### Log entry, sheets that contain selenium: electron affinity, minimum direct gap and ionisation energy

The table below lists the electron affinity, minimum direct gap and ionisation energy of 7 sheets that contain selenium, all calculated with vdW-DF in SIESTA 5.4.2. The atomic positions and cell shapes used here were obtained earlier with PBE+D3(BJ).

\begin{tabular}{lrrrr}
\hline
crystal & form & electron affinity (eV) & minimum direct gap (eV) & ionisation energy (eV) \\
\hline
MoSe2 & turned 180°, Se over a hollow & 4.06 & 1.526 & 5.3 \\
W2Se3S & single layer & 3.79 & 1.734 & 5.5 \\
Mo2Se3S & 2 layers & 4.32 & 1.419 & 5.5 \\
Bi2Se3 & 3 layers & 5.06 & 0.513 & 5.6 \\
GaSe & 2 layers & 3.97 & 1.651 & 5.6 \\
WMoSe2S2 & single layer & 4.04 & 1.697 & 5.7 \\
MoSeS & single layer & 4.20 & 1.609 & 5.8 \\
\hline
\end{tabular}

We see no clear connection between the minimum direct gap and the ionisation energy in these crystals.